### Crystals that contain zinc: elastic constant C44 and elastic constant C11

The elastic constant C44 and elastic constant C11 of 16 crystals that contain zinc follow. They were calculated with MACE, using MACE-MPA-0.

```
crystal,structure,C44 (GPa),C11 (GPa)
Ti12Zn2TlSn,P-6m2,42.45,140.43
LuMgZn2,Heusler,48.84,95.58
SrZn2SbAs,P3m1,12.56,83.53
ZnBeCdS3,P3m1,21.76,94.55
Cs4ZnAsP,R3m,0.28,20.20
Ba2ZnSeO6,Fm-3m,83.92,124.92
Nb4ZnPbC2,P-6m2,50.82,242.35
HfTiZnPd,P4/mmm,58.47,129.74
Zn4CdSeS4,R3m,21.34,96.72
KZn4PO3,P-6m2,14.49,144.62
LaZnPO,R-3m,46.34,161.97
Ba3ZnP2O,P4/mmm,4.38,51.75
ZnCrFeCo,F-43m,95.61,125.77
BaSrZn2Ge2,P-6m2,23.14,91.58
ZnPbCl6,R-3,13.83,28.94
Zn2Co6BN,P4/mmm,69.10,359.47
```

- The elastic constant C11 and the elastic constant C44 tend to rise together. A higher elastic constant C11 usually comes with a higher elastic constant C44.
- Not every pair fits. For KZn4PO3 the elastic constant C11 is 144.62 GPa and the elastic constant C44 is 14.49 GPa. For LuMgZn2 they are 95.58 GPa and 48.84 GPa. The elastic constant C44 of KZn4PO3 is lower, although its elastic constant C11 is higher.
- LaZnPO is also an exception. Its elastic constant C11 is higher than that of Ba2ZnSeO6, 161.97 GPa against 124.92 GPa. Yet its elastic constant C44 is lower: 46.34 GPa against 83.92 GPa.
- The mean elastic constant C44 is 16.37 GPa for the 4 crystals that contain phosphorus, and 45.15 GPa for the rest.